**Table of volume per atom, formation energy and density for crystals that contain nitrogen**

The following data cover 14 crystals that contain nitrogen. Their volume per atom, formation energy and density were calculated with LDA, using SIESTA 5.4.2. The column of mean atomic mass follows directly from each formula rather than from the calculations.

```
crystal,structure,volume per atom (Å³),formation energy (eV/atom),mean atomic mass (u),density (g/cm³)
TaN,P-62m,11.015,-1.8097,97,14.695
Na3Al3Ga2N6,P-6,11.878,-0.5570,27,3.729
YSc2GaN4,P1,11.532,-1.9105,38,5.482
Ga7As5N2,R3m,19.119,-0.2402,64,5.526
ZnSiN2,Pna2_1,9.972,-1.3537,30,5.057
YAl5N6,P3m1,11.279,-1.8058,26,3.777
Zr3N,P6_322,17.417,-1.2505,72,6.857
ScAlGaN3,P3m1,9.481,-1.5851,31,5.362
Sc2AlN3,I4/mmm,10.127,-2.2242,26,4.343
HfTiMo2N2,Pm,12.274,-1.3154,74,10.063
TaNbN2,P-6,11.049,-1.8220,75,11.342
ScZnAlSnN4,Pm,12.581,-1.1379,39,5.149
Hf4CN,Cmmm,15.116,-1.1976,123,13.548
AlBAsN,Pmm2,11.957,-0.5103,32,4.399
```

The largest volume per atom in the table belongs to Ga7As5N2, at 19.119 Å³, and the smallest to ScAlGaN3, at 9.481 Å³. The formation energies and volumes per atom broadly rise together: crystals with a higher formation energy mostly show a larger volume per atom.

One departure from the tendency involves ZnSiN2 and YSc2GaN4. Although ZnSiN2 has the higher formation energy of the two, at -1.3537 eV/atom against -1.9105 eV/atom, its volume per atom of 9.972 Å³ is smaller than the 11.532 Å³ of YSc2GaN4. Another exception is found for AlBAsN and Zr3N. Of the two, AlBAsN has the higher formation energy, at -0.5103 eV/atom against -1.2505 eV/atom, but its volume per atom (11.957 Å³) is smaller than that of Zr3N (17.417 Å³).